Table of band gap, static permittivity and electronic permittivity for crystals of two elements

Listed here are 9 crystals of two elements with their band gap, static permittivity and electronic permittivity, all calculated with PBEsol+D3(BJ)-ATM using the unnamed code.

```
crystal	band gap (eV)	static relative permittivity	electronic relative permittivity
MgF2 (rutile)	6.99	5.3	2.04
MgCl2 (rutile)	4.70	7.4	3.12
MgBr2 (rutile)	3.23	8.7	3.73
MgH2 (rutile)	3.49	10.8	4.19
AlN (zinc blende)	3.20	8.4	4.62
ThO2 (fluorite)	4.42	19.3	4.91
BeS (zinc blende)	2.86	7.2	5.43
MgS (rock salt)	2.79	13.4	5.54
GaN (zinc blende)	1.79	10.3	5.92
```

The band gaps and electronic permittivities broadly run in opposite directions: crystals with a larger band gap mostly show a lower electronic permittivity. The tendency does not hold for ThO2 and MgBr2. Here the crystal with the larger band gap, ThO2 (4.42 eV against 3.23 eV), has the higher electronic permittivity (4.91 against 3.73). Of the crystals listed, MgF2 has the largest band gap (6.99 eV) and GaN the smallest band gap (1.79 eV).